For 13 crystals that contain scandium we calculated the elastic constant C13 and elastic constant C12 with PBEsol, using the unnamed code, and collected the results in the table below.

\begin{tabular}{lrr}
\hline
crystal & C13 (GPa) & C12 (GPa) \\
\hline
MgSc2N (P6\_3/mmc) & 25 & 64.53 \\
Sc3N2 (R-3m) & 40 & 74.38 \\
Sr2ScNbO6 (P4/mmm) & 76 & 80.77 \\
ScIn3C3 (P-6m2) & 53 & 111.59 \\
Sc5GaN6 (P-3m1) & 100 & 122.20 \\
ScAlInN3 (P-3m1) & 97 & 130.33 \\
YSc2Ga2N5 (R-3m) & 102 & 138.74 \\
ScGaO3 (P6\_3cm) & 137 & 143.69 \\
LaSc2RuO6 (R3) & 122 & 151.47 \\
Y3ScGa4In4N12 (P3m1) & 98 & 157.28 \\
ScAlGaInO6 (R3) & 121 & 160.67 \\
Sc2AlGaO6 (R3) & 129 & 161.19 \\
ScGa2InO6 (R3) & 124 & 164.41 \\
\hline
\end{tabular}

The highest elastic constant C13 here is that of ScGaO3, 137 GPa, and the lowest is that of MgSc2N, 25 GPa. As a rule, the elastic constant C13 is higher where the elastic constant C12 is higher. This is a tendency, not a strict law.

ScAlGaInO6 and ScGaO3 are an example where the tendency fails: the elastic constant C12 of ScAlGaInO6 is higher (160.67 GPa against 143.69 GPa), and still its elastic constant C13, 121 GPa, is lower than the 137 GPa found for ScGaO3. If you separate the 7 crystals that contain gallium from the others, their mean elastic constant C13 is 116 GPa, against 69 GPa for the remainder.